Listed here are 10 crystals of three elements together with their minimum optical phonon frequency and volume per atom. The values come from LDA calculations run in VASP 6.6.1.

```
crystal            min. optical phonon at Γ (cm⁻¹)  volume per atom (Å³)
VAlOs2 (Heusler)                               198                  13.2
CaClF (P4/nmm)                                 156                  15.9
NbCo2Ir (P4/mmm)                               151                  12.4
MoAsBr (R3m)                                   150                  19.3
Al2CuIr (Heusler)                              122                  13.0
VSbC2 (R3m)                                     97                  16.0
CuAuSn2 (P-3m1)                                 87                  19.8
Na3ICl2 (P-6m2)                                 59                  24.2
GeSn2C (P3m1)                                   42                  21.4
MgZnTe2 (R3m)                                   40                  29.7
```

Crystals with a higher minimum optical phonon frequency tend to have a smaller volume per atom. Compare VAlOs2 with NbCo2Ir: the minimum optical phonon frequency is 198 cm⁻¹ for VAlOs2 and 151 cm⁻¹ for NbCo2Ir, so VAlOs2 has the higher minimum optical phonon frequency. Its volume per atom, however, is larger, 13.2 Å³ against 12.4 Å³. The volume per atom ranges from 12.4 Å³ for NbCo2Ir to 29.7 Å³ for MgZnTe2.